### Computed longitudinal speed of sound, elastic constant C13 and Poisson's ratio: crystals that contain vanadium

PET-OMat-S calculations in UPET give the longitudinal speed of sound, elastic constant C13 and Poisson's ratio shown below for 12 crystals that contain vanadium.

```json
[
  {"crystal": "TiV2MoN4 (P3m1)", "longitudinal speed of sound (km/s)": 9.552, "C13 (GPa)": 169.38, "Poisson's ratio": 0.21},
  {"crystal": "VGaGeC (P3m1)", "longitudinal speed of sound (km/s)": 4.896, "C13 (GPa)": 81.11, "Poisson's ratio": 0.39},
  {"crystal": "Nb4V2C3N3 (P3m1)", "longitudinal speed of sound (km/s)": 7.595, "C13 (GPa)": 191.91, "Poisson's ratio": 0.32},
  {"crystal": "NbVO4 (P-42_1m)", "longitudinal speed of sound (km/s)": 7.759, "C13 (GPa)": 136.25, "Poisson's ratio": 0.32},
  {"crystal": "Zr2Hf2VN5 (R-3m)", "longitudinal speed of sound (km/s)": 6.589, "C13 (GPa)": 164.01, "Poisson's ratio": 0.26},
  {"crystal": "VFeO3 (R32)", "longitudinal speed of sound (km/s)": 7.493, "C13 (GPa)": 127.86, "Poisson's ratio": 0.33},
  {"crystal": "VCoSi (P-62m)", "longitudinal speed of sound (km/s)": 7.187, "C13 (GPa)": 154.63, "Poisson's ratio": 0.28},
  {"crystal": "TaVIr2 (P4/mmm)", "longitudinal speed of sound (km/s)": 4.970, "C13 (GPa)": 184.41, "Poisson's ratio": 0.30},
  {"crystal": "NbVN (P3m1)", "longitudinal speed of sound (km/s)": 6.951, "C13 (GPa)": 156.09, "Poisson's ratio": 0.33},
  {"crystal": "VGeN2 (R-3m)", "longitudinal speed of sound (km/s)": 6.532, "C13 (GPa)": 39.42, "Poisson's ratio": 0.16},
  {"crystal": "ZrVN2 (P-6m2)", "longitudinal speed of sound (km/s)": 7.663, "C13 (GPa)": 156.23, "Poisson's ratio": 0.30},
  {"crystal": "ZrV4N5 (R-3m)", "longitudinal speed of sound (km/s)": 8.085, "C13 (GPa)": 226.45, "Poisson's ratio": 0.31}
]
```

Of all entries, VGaGeC has the highest Poisson's ratio, at 0.39, and VGeN2 the lowest, at 0.16. Here the elastic constant C13 and the Poisson's ratio are not clearly related. Crystals that contain nitrogen (7 in all) average 0.27 in Poisson's ratio, against 0.32 for the remaining ones.